This table lists 13 point defects in crystals that contain copper with their density of states near the Fermi level and distance to the site's neighbours. All values were calculated with r2SCAN in VASP.

| crystal | crystal structure | defect | DOS within 0.4 eV of the Fermi level (states/eV per atom) | mean distance to neighbours (Å) |
|---|---|---|---|---|
| Cu2Ru3Mo | P-6m2 | 16.7% Au | 0.929 | 2.785 |
| Ta2Cu3 | I4/mmm | Zn-doped, cell of 25 atoms | 0.739 | 2.692 |
| ZnCuO2 | P3m1 | 11.1% Bi | 0.630 | 2.230 |
| GaCuSn2O6 | R3 | Pb-doped, cell of 40 atoms | 0.592 | 2.418 |
| CoCuSn2 | P-3m1 | 16.7% Zn | 0.558 | 2.699 |
| CuO | P4_2/mmc | 6.25% N | 0.534 | 1.899 |
| KCu4Se3 | P4/mmm | Ba-doped, cell of 32 atoms | 0.387 | 3.401 |
| Cu | fcc | V-doped, cell of 27 atoms | 0.362 | 2.563 |
| CuS | P6_3/mmc | 5.56% Br | 0.362 | 2.554 |
| ZrCuSi2 | P4/nmm | 25% Hf | 0.348 | 2.854 |
| Li6AlCu | P-6m2 | 16.7% Ag | 0.319 | 2.791 |
| InCu2Ag3 | P-6m2 | Pd-doped, cell of 24 atoms | 0.266 | 2.900 |
| Ba2CuHgO4 | P4/mmm | Au-doped, cell of 32 atoms | 0.108 | 2.040 |

Between density of states near the Fermi level and distance to the site's neighbours there is no evident trend across the listed crystals.